## Overview of the volume per atom, density of states near the Fermi level and density of crystals of space group C2/m that contain selenium

Using the unnamed code with PBEsol, I obtained the volume per atom, density of states near the Fermi level and density of 6 crystals of space group C2/m that contain selenium, listed in the table below. Unlike the other columns, the mean atomic mass was not calculated but obtained from the formula.

```
crystal	volume per atom (Å³)	DOS within 0.2 eV of the Fermi level (states/eV per atom)	density (g/cm³)	mean atomic mass (u)
Co3Se4	15.3	0.794	7.6	70.38
Ni3Se4	16.0	0.543	7.3	70.28
Cr2CoSe4	17.2	0.495	6.6	68.40
Ti5Te2Se2	18.9	0.710	6.4	72.50
In2Se3	26.8	0.108	5.8	93.31
Li2CeYSe4	23.0	0.849	5.0	69.85
```

I obtain the largest volume per atom for In2Se3, with 26.8 Å³, and the smallest for Co3Se4, with 15.3 Å³. There is a general tendency for the density to be lower when the volume per atom is larger.

This does not hold for In2Se3 and Li2CeYSe4. Although the volume per atom of In2Se3 is larger (26.8 Å³ compared with 23.0 Å³), its density of 5.8 g/cm³ is higher than the 5.0 g/cm³ of Li2CeYSe4. I attribute the greater density of In2Se3 to the heavier atoms it contains. Its mean atomic mass is 93.31 u, while that of Li2CeYSe4 is 69.85 u, and this difference more than offsets the larger volume per atom of In2Se3.